### Lattice parameter b and lattice parameter a in crystals of space group P-1 that contain bromine, calculated values

Calculated data: lattice parameter b and lattice parameter a of 8 crystals of space group P-1 that contain bromine. Method: PET-OMat-S+D3(BJ). Program: UPET. Mean atomic mass comes from the formula alone, not from the calculations.

\begin{tabular}{lrrr}
\hline
crystal & b (Å) & mean atomic mass (u) & a (Å) \\
\hline
H2C9S2Br2N2 & 8.08 & 21.30 & 6.1271 \\
MgZnBr3Cl & 7.45 & 60.81 & 6.5475 \\
NbSeSBr2 & 6.62 & 72.75 & 6.5708 \\
NbSe2Br2 & 6.71 & 82.13 & 6.6211 \\
Cd3Br4Cl2 & 6.84 & 80.86 & 6.6421 \\
Re3Te2Se2Br & 6.86 & 131.46 & 6.7062 \\
MoTe4Br & 7.64 & 114.38 & 6.8072 \\
RbIn2AgBr8 & 7.37 & 88.52 & 6.8815 \\
\hline
\end{tabular}

A higher mean atomic mass mostly goes with a larger lattice parameter a in this table. Re3Te2Se2Br goes against this: its mean atomic mass is higher than that of RbIn2AgBr8 (131.46 u against 88.52 u), yet its lattice parameter a is smaller (6.7062 Å against 6.8815 Å).